Below are 20 crystals of space group P-4m2 with their elastic constant C44, elastic constant C13 and shear modulus, each calculated with PET-OMat-S using UPET.

| crystal | C44 (GPa) | C13 (GPa) | shear modulus (GPa) |
|---|---|---|---|
| LuMgAl3In3 | 14 | 43.02 | 19.8 |
| Cu3Ag3N2 | 8 | 43.32 | 23.3 |
| KLiHfN2 | 7 | 21.52 | 24.2 |
| LiNd2AgSb4 | 32 | 38.42 | 30.7 |
| Zn3CdO4 | 47 | 107.24 | 32.9 |
| TiNbAl2Co4 | 74 | 128.21 | 33.6 |
| Hf2AgSb3 | 30 | 61.34 | 35.8 |
| Al3CuAs2S2 | 48 | 54.79 | 37.6 |
| Li2CrCoP2 | 33 | 40.50 | 38.7 |
| Mg3CdO4 | 56 | 95.72 | 39.3 |
| MnAl2RePb2 | 46 | 39.65 | 40.6 |
| ScInN2 | 57 | 103.38 | 45.6 |
| MnAl2ReGe2 | 57 | 82.34 | 56.0 |
| In2Co3Ni3C2 | 50 | 133.45 | 65.5 |
| Mn3Co3Si2 | 111 | 78.94 | 79.9 |
| FeCo4Ni3 | 141 | 153.06 | 92.5 |
| Zr3WO8 | 57 | 62.66 | 94.3 |
| Hf8N5 | 92 | 119.61 | 96.3 |
| InBN2 | 111 | 139.84 | 105.1 |
| FeNi3PtIr3 | 139 | 151.93 | 110.0 |

The elastic constant C13 is highest for FeCo4Ni3, with 153.06 GPa, and lowest for KLiHfN2, with 21.52 GPa. On the whole, a higher elastic constant C13 goes with a higher elastic constant C44, but not in every case.

The trend does not hold for In2Co3Ni3C2 and Mn3Co3Si2. With 133.45 GPa against 78.94 GPa, In2Co3Ni3C2 has the higher elastic constant C13, and still its elastic constant C44, at 50 GPa, is lower than that of Mn3Co3Si2, at 111 GPa. Taking only the 3 crystals that contain nickel, the mean elastic constant C13 is 146.15 GPa. The remaining crystals average 74.15 GPa.